This table gives the mean nearest-neighbour distance, density of states near the Fermi level, density and minimum optical phonon frequency of 9 crystals that contain rhodium. The values are results of calculations with r2SCAN in VASP.

```
crystal      structure  mean nearest-neighbour distance (Å)  DOS within 0.2 eV of the Fermi level (states/eV per atom)  density (g/cm³)  min. optical phonon at Γ (cm⁻¹)
Mn3RhN           Pm-3m                               2.0173                                                      1.283             9.04                          -169.23
Rh3Si2           P-3m1                               2.4055                                                      0.230             8.77                           176.05
Al2CoRh         P4/mmm                               2.4962                                                      0.252             7.28                           177.21
Al2Rh     antifluorite                               2.5230                                                      0.455             5.27                           253.19
AlRh2           I4/mmm                               2.5269                                                      1.016             9.51                           119.77
YRh2Si2         I4/mmm                               2.5308                                                      0.411             7.17                           136.38
ThRh2Si2        I4/mmm                               2.5732                                                      0.496             9.62                           114.23
TaRh3       Cu3Au type                               2.7366                                                      0.492            14.03                           126.18
In2Rh           P4/mmm                               2.7475                                                      0.463             8.68                            83.82
```

Crystals with a higher minimum optical phonon frequency tend to have a lower density of states near the Fermi level. The rule is not strict. Not every pair follows this. Al2Rh has a minimum optical phonon frequency of 253.19 cm⁻¹, and Rh3Si2 one of 176.05 cm⁻¹. The density of states near the Fermi level of Al2Rh is higher, however, at 0.455 states/eV per atom compared with 0.230 states/eV per atom. AlRh2 and In2Rh also run against the tendency. With 119.77 cm⁻¹, the minimum optical phonon frequency of AlRh2 is higher than the 83.82 cm⁻¹ of In2Rh. The density of states near the Fermi level of AlRh2, at 1.016 states/eV per atom, is higher than that of In2Rh, at 0.463 states/eV per atom. At the top of the range lies Al2Rh, with a minimum optical phonon frequency of 253.19 cm⁻¹. At the bottom lies Mn3RhN, with -169.23 cm⁻¹. Some frequencies in the table are listed as negative. These are imaginary frequencies by convention. They show that the structure is not stable in this form.